GPAW was used with PBEsol for all entries. The table holds formation energy, density and mean nearest-neighbour distance. It covers 12 crystals of space group C2. Some crystals in this list exist only on paper. Whether the others can all be made is not shown by these calculations.

| crystal | formation energy (eV/atom) | density (g/cm³) | mean nearest-neighbour distance (Å) |
|---|---|---|---|
| K4ZrHfF12 | -3.43 | 4.2 | 2.2077 |
| YInSi2O7 | -2.77 | 4.5 | 1.7423 |
| SiGe3O8 | -1.90 | 3.5 | 1.7140 |
| ZnGe2SnO7 | -1.63 | 5.4 | 1.8156 |
| TaNb2P3 | -1.09 | 8.2 | 2.5152 |
| Ta4AsP3 | -0.91 | 11.6 | 2.5206 |
| AlGaInSbAs2 | -0.23 | 5.1 | 2.5380 |
| Cu4SiCS6 | -0.13 | 3.9 | 2.0069 |
| In4CuAuSn4 | -0.08 | 8.4 | 2.7478 |
| AlCuSb2P2 | -0.02 | 5.3 | 2.3953 |
| In4B2Sb3As3 | 0.09 | 6.0 | 2.3345 |
| Ti2CuW3 | 0.22 | 12.9 | 2.6251 |

The density tends to follow the mean nearest-neighbour distance. Crystals whose mean nearest-neighbour distance is larger mostly have a density that is higher. An exception is AlGaInSbAs2 compared with In4B2Sb3As3. Its mean nearest-neighbour distance is larger: 2.5380 Å versus 2.3345 Å. Its density is lower: 5.1 g/cm³ versus 6.0 g/cm³.